The table below gives calculated values of the density, mean nearest-neighbour distance, formation energy and net spin moment per atom for 8 crystals that contain zinc. All calculations used PBEsol as implemented in the unnamed plane-wave code.

\begin{tabular}{lrrrr}
\hline
crystal & density (g/cm³) & mean nearest-neighbour distance (Å) & formation energy (eV/atom) & net moment per atom (μB) \\
\hline
Mn2ZnO4 (I4\_1/a) & 5.4 & 1.93 & -1.5962 & 1.1 \\
ZnCoTe2 (P-4m2) & 6.2 & 2.52 & -0.0366 & 0.0 \\
ZnFeSb2 (P-3m1) & 8.0 & 2.57 & 0.0042 & 0.3 \\
Zn2Cu3O5 (R-3m) & 7.1 & 2.11 & -0.7688 & 0.0 \\
Eu3Zn6As4P2 (C2/m) & 6.7 & 2.55 & -0.7110 & 1.4 \\
Mg4Zn3NiO8 (P3m1) & 4.2 & 1.96 & -1.9079 & 0.1 \\
Eu3Zn6As5P (P31m) & 6.8 & 2.57 & -0.6987 & 1.4 \\
DyLuZn17 (R3m) & 8.4 & 2.58 & -0.2294 & 0.2 \\
\hline
\end{tabular}

Among the crystals listed, the largest mean nearest-neighbour distance is found for DyLuZn17, at 2.58 Å, while Mn2ZnO4 has the smallest, at 1.93 Å. A larger mean nearest-neighbour distance is, for most entries, accompanied by a higher density. One departure from this trend involves Eu3Zn6As4P2 and Zn2Cu3O5: although the mean nearest-neighbour distance of Eu3Zn6As4P2 is larger (2.55 Å versus 2.11 Å), its density, 6.7 g/cm³, is lower than that of Zn2Cu3O5, 7.1 g/cm³.